**Crystals that contain strontium: density, c-axis product of resistivity and mean free path, volume per atom and density of states near the Fermi level**

Calculated density, c-axis product of resistivity and mean free path, volume per atom and density of states near the Fermi level (method r2SCAN, code unnamed) are tabulated for 16 crystals that contain strontium.

```
crystal    structure  density (g/cm³)  c-axis product of resistivity and mean free path (×10⁻¹⁶ Ω m²)  volume per atom (Å³)  DOS within 0.2 eV of the Fermi level (states/eV per atom)
SrNi2Ge2      I4/mmm             6.52                                                          14.400                 17.83                                                        0.6
SrZn5         P6/mmm             6.31                                                          11.073                 18.18                                                        0.4
SrNiGe3         I4mm             6.37                                                          20.323                 18.99                                                        0.3
SrCuPdGe2      I-4m2             6.97                                                          10.878                 19.21                                                        0.4
SrCuAuGe2      I-4m2             8.21                                                          10.760                 19.96                                                        0.3
SrGa2Au3      P6/mmm            10.97                                                           9.437                 20.64                                                        0.4
SrPdGe3         I4mm             6.62                                                          21.059                 20.68                                                        0.4
SrGa2Ag3      P6/mmm             7.31                                                          10.889                 20.85                                                        0.5
SrAg5         P6/mmm             8.02                                                           8.007                 21.64                                                        0.4
SrSi2       I4_1/amd             3.49                                                          38.236                 22.78                                                        0.3
SrRhAs      P6_3/mmc             6.36                                                          59.056                 23.11                                                        0.9
SrIrAs      P6_3/mmc             8.45                                                          60.312                 23.23                                                        0.8
SrPdAs      P6_3/mmc             6.27                                                          75.821                 23.73                                                        0.6
SrSi2           R-3m             3.19                                                          56.565                 24.91                                                        0.2
SrAlSi         P-6m2             3.17                                                          28.513                 24.94                                                        0.4
Sr2N            R-3m             3.52                                                         277.880                 29.80                                                        0.3
```

Sr2N has the largest c-axis product of resistivity and mean free path in the table (277.880 ×10⁻¹⁶ Ω m²), and SrAg5 has the smallest c-axis product of resistivity and mean free path (8.007 ×10⁻¹⁶ Ω m²). Crystals with a larger c-axis product of resistivity and mean free path tend to have a larger volume per atom as well.

SrNi2Ge2 and SrAg5 do not follow this: SrNi2Ge2 has the larger c-axis product of resistivity and mean free path (14.400 ×10⁻¹⁶ Ω m² against 8.007 ×10⁻¹⁶ Ω m²), but its volume per atom is smaller (17.83 Å³ against 21.64 Å³). A further exception: SrZn5 has the larger c-axis product of resistivity and mean free path (11.073 ×10⁻¹⁶ Ω m² against 9.437 ×10⁻¹⁶ Ω m² for SrGa2Au3), yet its volume per atom is smaller (18.18 Å³ against 20.64 Å³).